Films with (10-11) faces that contain boron and their density of states near the Fermi level, mean nearest-neighbour distance, surface energy and work function

The table below lists density of states near the Fermi level, mean nearest-neighbour distance, surface energy and work function for 7 films with (10-11) faces that contain boron. All values were calculated with PBEsol in the unnamed plane-wave code.

<table>
<tr><th>crystal</th><th>crystal structure</th><th>film</th><th>DOS within 0.2 eV of the Fermi level (states/eV per atom)</th><th>mean nearest-neighbour distance (Å)</th><th>surface energy (J/m²)</th><th>work function (eV)</th></tr>
<tr><td>CrB2(10-11)</td><td>P6/mmm</td><td>5.8 Å</td><td>0.6</td><td>1.831</td><td>1.71</td><td>5.1</td></tr>
<tr><td>MgB2(10-11)</td><td>P6/mmm</td><td>10.6 Å</td><td>0.3</td><td>1.935</td><td>2.01</td><td>3.6</td></tr>
<tr><td>NbB2(10-11)</td><td>P6/mmm</td><td>4.2 Å</td><td>0.3</td><td>1.908</td><td>2.47</td><td>4.6</td></tr>
<tr><td>VB2(10-11)</td><td>P6/mmm</td><td>3.9 Å</td><td>0.3</td><td>1.846</td><td>2.79</td><td>4.9</td></tr>
<tr><td>ZrB2(10-11)</td><td>P6/mmm</td><td>6.5 Å</td><td>0.3</td><td>1.993</td><td>3.15</td><td>4.1</td></tr>
<tr><td>HfB2(10-11)</td><td>P6/mmm</td><td>14.9 Å</td><td>0.2</td><td>2.010</td><td>3.29</td><td>4.4</td></tr>
<tr><td>TiB2(10-11)</td><td>P6/mmm</td><td>10.1 Å</td><td>0.3</td><td>1.917</td><td>3.51</td><td>4.6</td></tr>
</table>

CrB2(10-11) has the largest work function in the table, at 5.1 eV. MgB2(10-11) has the smallest, at 3.6 eV. Work function and mean nearest-neighbour distance mostly move in opposite directions. Where the work function is larger, the mean nearest-neighbour distance is usually smaller. Against this, HfB2(10-11) has a larger work function than MgB2(10-11) (4.4 eV against 3.6 eV). Its mean nearest-neighbour distance, 2.010 Å, is larger than that of MgB2(10-11), 1.935 Å.